Using LDA in VASP 6.6.1, we calculated the maximum shift of a host atom and outward shift of the neighbours of 12 point defects in crystals that contain vanadium, and the results are collected in the table below.

| crystal | crystal structure | defect | max. shift of a host atom (Å) | mean outward shift of neighbours (Å) |
|---|---|---|---|---|
| TaNbVN3 | P3m1 | Nb-on-V antisite, cell of 24 atoms | 0.0 | 0.043 |
| TaNbVC3 | P3m1 | V vacancy, cell of 23 atoms | 0.1 | 0.045 |
| VO2 | P4_2/mnm | V vacancy, cell of 23 atoms | 0.3 | 0.101 |
| VAlPb2O6 | Amm2 | Pb-on-Al antisite, cell of 40 atoms | 0.2 | 0.133 |
| VBC | P-6m2 | C vacancy, cell of 35 atoms | 0.2 | 0.003 |
| VGaAg2Te4 | I-4 | V vacancy, cell of 31 atoms | 0.3 | -0.286 |
| TiVSi4 | P2/c | Ti vacancy, cell of 23 atoms | 0.1 | -0.040 |
| VMn | CsCl type | V vacancy, cell of 31 atoms | 0.1 | 0.008 |
| VPt2Si3 | Pmc2_1 | Pt-on-V antisite, cell of 24 atoms | 0.2 | 0.035 |
| VCd2AsO7 | Cm | O vacancy (site 3 of 5), cell of 32 atoms | 0.6 | -0.139 |
| HfTi2VO8 | Cmmm | O vacancy (next to 1 Hf, 1 Ti and 1 V), cell of 23 atoms | 0.3 | 0.286 |
| VW2N3 | R32 | W-on-V antisite, cell of 24 atoms | 0.0 | 0.026 |

For outward shift of the neighbours, the O vacancy in HfTi2VO8 sits at the upper end of the table with 0.286 Å and the V vacancy in VGaAg2Te4 at the lower end with -0.286 Å. Knowing the outward shift of the neighbours of a crystal in this table tells one little about its maximum shift of a host atom.